For 19 crystals that contain aluminium, the mean nearest-neighbour distance and density were calculated with MACE-MPA-0 in MACE 0.3.16. The values are collected in the following table. The mean atomic mass in the table is not a calculated result but follows directly from the chemical formula.

| crystal | structure | mean nearest-neighbour distance (Å) | density (g/cm³) | mean atomic mass (u) |
|---|---|---|---|---|
| Al2CoPd6 | Cm | 2.5911 | 9.5 | 83 |
| Al2Co2CuIr | P-4m2 | 2.4456 | 7.6 | 71 |
| MnCrAlSb | P2_1 | 2.5772 | 6.8 | 64 |
| Al5Ir | R-3c | 2.7277 | 6.1 | 55 |
| TiAlNiCu | P4mm | 2.5474 | 6.1 | 49 |
| TaNbAl6 | P4/mmm | 2.6732 | 5.9 | 54 |
| YSc2AlGaInN6 | C2 | 2.1556 | 5.7 | 40 |
| AlInCu2O4 | P-6m2 | 1.9180 | 5.6 | 42 |
| Cr2AlC | P6_3/mmc | 2.1364 | 5.4 | 36 |
| Al2In2PN3 | Pm | 2.0727 | 4.9 | 45 |
| Al3Ag | P-6m2 | 2.8155 | 4.7 | 47 |
| Al2InSb3 | Cm | 2.7110 | 4.6 | 89 |
| ScZn2Al3O8 | R-3m | 1.9588 | 4.4 | 27 |
| BaTiAlBO6 | R3 | 1.7269 | 3.9 | 32 |
| Al2Sn | antifluorite | 2.8763 | 3.9 | 58 |
| Al2Se3 | Cc | 2.3788 | 3.7 | 58 |
| AlB5N6 | Cm | 1.5757 | 3.5 | 14 |
| Al6Ni | Cmcm | 2.5162 | 3.4 | 32 |
| MnAlF5 | Immm | 1.8564 | 3.3 | 25 |

The mean nearest-neighbour distance ranges from 1.5757 Å for AlB5N6 to 2.8763 Å for Al2Sn. A crystal with a higher mean atomic mass usually also has a larger mean nearest-neighbour distance, with some exceptions. One counterexample is Al2Co2CuIr, whose mean atomic mass of 71 u is higher than that of Al3Ag (47 u). Its mean nearest-neighbour distance of 2.4456 Å is nevertheless smaller than the 2.8155 Å found for Al3Ag. The trend also fails for Al2In2PN3 relative to Al6Ni. Although the mean atomic mass of Al2In2PN3, at 45 u, is higher than the 32 u of Al6Ni, the mean nearest-neighbour distance of Al2In2PN3 is smaller, with 2.0727 Å compared with 2.5162 Å.